Table of volume per atom, band gap and elastic constant C12 for crystals of two elements

Calculated here with MS2 in GPAW: volume per atom, band gap and elastic constant C12 of 20 crystals of two elements, one row per crystal.

| crystal | structure | volume per atom (Å³) | band gap (eV) | C12 (GPa) |
|---|---|---|---|---|
| MgO | rock salt | 9.34 | 5.2 | 93.5 |
| AlSb | zinc blende | 29.27 | 1.5 | 42.5 |
| BAs | wurtzite | 13.59 | 1.5 | 60.5 |
| BP | wurtzite | 11.59 | 1.4 | 62.0 |
| AgCl | rock salt | 21.25 | 1.2 | 40.6 |
| CdTe | wurtzite | 34.21 | 1.1 | 33.5 |
| InP | zinc blende | 25.62 | 1.0 | 55.2 |
| CdSe | wurtzite | 28.51 | 1.0 | 44.2 |
| GaAs | zinc blende | 22.99 | 0.9 | 53.5 |
| PbTe | rock salt | 33.30 | 0.6 | 2.9 |
| NiO | rock salt | 9.19 | 0.6 | 131.2 |
| GaSb | zinc blende | 28.52 | 0.4 | 39.3 |
| PbS | rock salt | 26.16 | 0.4 | 16.8 |
| PbSe | rock salt | 28.69 | 0.3 | 11.3 |
| LaS | rock salt | 25.16 | 0.0 | 24.4 |
| GeS | rock salt | 19.46 | 0.0 | 9.7 |
| NbMo | CsCl type | 16.48 | 0.0 | 141.9 |
| NbC | rock salt | 11.11 | 0.0 | 119.2 |
| Mg2Sn | antifluorite | 25.76 | 0.0 | 29.9 |
| TaC | rock salt | 11.00 | 0.0 | 129.9 |

At the top of the range sits NbMo, with an elastic constant C12 of 141.9 GPa. PbTe is at the bottom with 2.9 GPa. On the whole, elastic constant C12 and volume per atom move in opposite directions. Where the elastic constant C12 is higher, the volume per atom is mostly smaller. An exception is AlSb against GeS. Its elastic constant C12 is higher (42.5 GPa against 9.7 GPa), yet its volume per atom is larger (29.27 Å³ against 19.46 Å³). Among the 3 crystals that contain lead, the mean elastic constant C12 comes to 10.3 GPa, while the others have a mean of 65.4 GPa. The series PbS 16.8 GPa, PbSe 11.3 GPa, PbTe 2.9 GPa changes one element down a group, and the elastic constant C12 decreases at each step.